Table: change in volume per atom and distance to the site's neighbours of point defects in crystals that contain germanium

Below are change in volume per atom and distance to the site's neighbours of 11 point defects in crystals that contain germanium. All values come from PET-OMat-S calculations run in UPET 0.3.1.

| crystal | crystal structure | defect | change in volume (%) | mean distance to neighbours (Å) |
|---|---|---|---|---|
| GePb | zinc blende | 6.25% Bi | 0.49 | 2.8375 |
| NiPdGe | P4/nmm | 12.5% Fe | −1.00 | 2.8335 |
| Si5Ge6Sn | Pm | Sb-doped, cell of 24 atoms | 2.41 | 2.6304 |
| Si3Ge3N8 | Pm | 12.5% Se | 8.09 | 2.5650 |
| Fe3Ge | Cu3Au type | 25% Si | −1.21 | 2.5392 |
| SiGe4 | C2/m | 25% As | 1.71 | 2.5367 |
| MgSc2GeO6 | P2_1/c | P-doped, cell of 40 atoms | 5.70 | 2.4277 |
| Si5GeN8 | I-4 | 12.5% S | 9.79 | 2.1958 |
| GeSnO4 | Cmmm | In-doped, cell of 24 atoms | 4.77 | 2.1524 |
| HfGeO4 | F-43m | In-doped, cell of 24 atoms | −9.00 | 2.0638 |
| GeO2 | P3_121 | 11.1% Ni | 0.32 | 1.8167 |

Si5GeN8 with 12.5% S has the largest change in volume per atom (9.79 %), In-doped HfGeO4 the smallest (−9.00 %). Across these entries the change in volume per atom and the distance to the site's neighbours vary without a clear pattern between them.